Crystals of three elements: band gaps

For 10 crystals of three elements I ran HSE03 calculations in the unnamed plane-wave code. The table gives the resulting band gaps. I relaxed all crystal structures with PBEsol before these calculations. The mean atomic mass is not computed. I derived it from the formula.

| crystal | structure | mean atomic mass (u) | band gap (eV) |
|---|---|---|---|
| Sc2InF9 | Cmmm | 31 | 7.788 |
| ScTlSe2 | R-3m | 102 | 0.821 |
| GaMo4S8 | F-43m | 55 | 0.000 |
| HfSnO4 | F-43m | 60 | 5.213 |
| CaSn3S4 | Pm-3m | 66 | 0.000 |
| Hg6As3P | R-3m | 146 | 0.000 |
| TaVO4 | Cmc2_1 | 49 | 3.238 |
| Ca3MgO4 | P4/mmm | 26 | 5.285 |
| LuNbO4 | P2_1 | 55 | 3.946 |
| Zr4Sb4C | I4/mmm | 96 | 0.000 |

A larger band gap tends to go with a lower mean atomic mass, though not in every case. ScTlSe2 and GaMo4S8 go against this. ScTlSe2 has the larger band gap (0.821 eV against 0.000 eV), yet its mean atomic mass is higher: 102 u against 55 u. Averaged over the 4 crystals that contain oxygen, the band gap is 4.421 eV. For the others it is 1.435 eV.